## Overview of volume per atom, density and effective hole mass for crystals that contain potassium

You'll find 12 crystals that contain potassium listed below together with their volume per atom, density and effective hole mass, each calculated with PBE using GPAW 26.7.0.

<table>
<tr><th>crystal</th><th>volume per atom (Å³)</th><th>density (g/cm³)</th><th>hole mass (mₑ)</th></tr>
<tr><td>KScTi2O6 (P4/mmm)</td><td>11.56</td><td>3.96</td><td>1.17</td></tr>
<tr><td>RbKMnF4 (I4mm)</td><td>18.01</td><td>3.37</td><td>1.21</td></tr>
<tr><td>K2O (P-3)</td><td>21.59</td><td>2.42</td><td>3.45</td></tr>
<tr><td>RbKSn2O3 (R-3m)</td><td>23.58</td><td>4.13</td><td>0.24</td></tr>
<tr><td>K2NaCl3 (I4/mmm)</td><td>29.30</td><td>1.96</td><td>1.97</td></tr>
<tr><td>K4NaCl5 (C2/m)</td><td>30.15</td><td>1.96</td><td>1.76</td></tr>
<tr><td>KAuBr2 (P-3m1)</td><td>30.47</td><td>5.39</td><td>1.05</td></tr>
<tr><td>K4AgAuAs2 (C2/m)</td><td>30.64</td><td>4.14</td><td>1.54</td></tr>
<tr><td>KHfPBr2 (P-6m2)</td><td>31.72</td><td>4.28</td><td>1.21</td></tr>
<tr><td>RbKPd3Te4 (Fdd2)</td><td>32.05</td><td>5.49</td><td>0.72</td></tr>
<tr><td>KMnI3 (P6_3/mmc)</td><td>39.71</td><td>3.97</td><td>1.40</td></tr>
<tr><td>KNa2SbI6 (P4/m)</td><td>47.34</td><td>3.40</td><td>1.07</td></tr>
</table>

K2O has the largest effective hole mass in the table, at 3.45 mₑ, and RbKSn2O3 the smallest, at 0.24 mₑ. If you compare two crystals, the one with the higher density usually has the smaller effective hole mass. Take K4AgAuAs2 and KNa2SbI6, which do not fit: the density of K4AgAuAs2 is higher (4.14 g/cm³, against 3.40 g/cm³ for KNa2SbI6), whilst its effective hole mass is larger (1.54 mₑ, against 1.07 mₑ). Averaged over the 3 crystals that contain rubidium, the effective hole mass is 0.72 mₑ. For the others it is 1.62 mₑ. PBE usually gives volumes slightly larger than measured ones, and so densities that are slightly too low.